This page collects 6 crystals of space group I2_12_12_1 together with their lattice parameter b and mean nearest-neighbour distance, which we calculated with LDA using VASP 6.6.1.

```
crystal    b (Å)  mean nearest-neighbour distance (Å)
Al3GaSb4  6.1139                                 2.64
GaAgSeS   5.8002                                 2.36
CdGeAsP   5.8189                                 2.41
ZnGeAsP   5.5103                                 2.35
ZnSiSbAs  5.7889                                 2.45
InCuSeS   5.5746                                 2.34
```

Of all the crystals in the table, Al3GaSb4 has the largest mean nearest-neighbour distance at 2.64 Å, while InCuSeS has the smallest at 2.34 Å. On the whole, the lattice parameter b follows the mean nearest-neighbour distance: where the mean nearest-neighbour distance is larger, the lattice parameter b tends to be larger too. One exception to this is ZnGeAsP, which has a larger mean nearest-neighbour distance than InCuSeS (2.35 Å against 2.34 Å), yet its lattice parameter b of 5.5103 Å is smaller than the 5.5746 Å of InCuSeS.